# Calculated work function, surface energy and band gap of films with (11-20) faces

We look at 13 films with (11-20) faces in this table. The columns hold the work function, surface energy and band gap. Every value was calculated with CP2K using PBE.

\begin{tabular}{lrrrrr}
\hline
crystal & crystal structure & film & work function (eV) & surface energy (J/m²) & band gap (eV) \\
\hline
ZrHf3(11-20) & P-6m2 & 9.6 Å & 3.190 & 1.81 & 0.00 \\
TaN(11-20) & WC type & 10.3 Å & 4.435 & 3.11 & 0.00 \\
Nb3VC2(11-20) & P3m1 & 4.6 Å & 3.440 & 2.88 & 0.00 \\
Ag3Au(11-20) & R-3m & 8.8 Å & 4.398 & 0.91 & 0.00 \\
SiC(11-20) & R-3m & 9.3 Å & 4.809 & 2.47 & 0.00 \\
NbN(11-20) & WC type & 13.3 Å & 4.111 & 2.92 & 0.00 \\
MoP(11-20) & WC type & 4.9 Å & 4.852 & 2.22 & 0.00 \\
HfTaNb2C3(11-20) & R3m & 6.3 Å & 3.652 & 3.04 & 0.00 \\
Ti2SnC(11-20) & P6\_3/mmc & 7.9 Å & 3.567 & 1.92 & 0.00 \\
AuPdSn2(11-20) & P-3m1 & 6.3 Å & 4.211 & 0.75 & 0.00 \\
FePd(11-20) & WC type & 8.2 Å & 4.170 & 1.54 & 0.00 \\
TiCuO2(11-20) & R-3m & 7.3 Å & 3.224 & 0.92 & 0.00 \\
Hf2PN(11-20) & R-3m & 3.4 Å & 3.723 & 1.43 & 0.00 \\
\hline
\end{tabular}

Look at the surface energy and work function columns side by side. No clear trend appears in this set. Now group the crystals. Take the 3 that contain niobium. Their surface energy averages 2.95 J/m². For the rest, the average is 1.71 J/m².